### Results for crystals that contain cadmium: effective electron mass and mean nearest-neighbour distance

The following table contains calculated effective electron mass and mean nearest-neighbour distance for 12 crystals that contain cadmium. The calculations were done with PBE in the unnamed plane-wave code. The column with the mean atomic mass is determined by the formula of each crystal rather than by the calculations.

| crystal | structure | electron mass (mₑ) | mean atomic mass (u) | mean nearest-neighbour distance (Å) |
|---|---|---|---|---|
| Mg4ZnCd2O7 | Cm | 0.24 | 36 | 2.1160 |
| CdSiO3 | Pmn2_1 | 0.43 | 38 | 1.7142 |
| Mg3CdGe4O8 | Pm | 0.72 | 38 | 1.9335 |
| MgZn4CdO6 | Cm | 0.16 | 41 | 2.0082 |
| Zn3CdO4 | Pm | 0.08 | 47 | 2.0157 |
| Mg3Cd3Se5S | P3m1 | 0.14 | 70 | 2.5935 |
| Zn2Cd3Se2S3 | Cm | 0.10 | 72 | 2.4478 |
| CdS | P3m1 | 0.12 | 72 | 2.5661 |
| Mg2Cd4Se5S | P3m1 | 0.12 | 77 | 2.6170 |
| Zn3Cd2Te3Se2 | Cm | 0.06 | 96 | 2.5892 |
| Zn2CdTe3 | P3m1 | 0.07 | 104 | 2.7033 |
| ZnCdTe2 | P3m1 | 0.06 | 108 | 2.7424 |

Looking at the mean atomic masses and effective electron masses together, a higher mean atomic mass is mostly accompanied by a smaller effective electron mass. For CdS and Zn3CdO4, the trend is reversed: CdS has the higher mean atomic mass of the two (72 u and 47 u), but the effective electron mass of CdS (0.12 mₑ) is larger than that of Zn3CdO4 (0.08 mₑ). Of the crystals in the table, 5 contain oxygen. Their mean effective electron mass is 0.33 mₑ, while that of the others is 0.10 mₑ.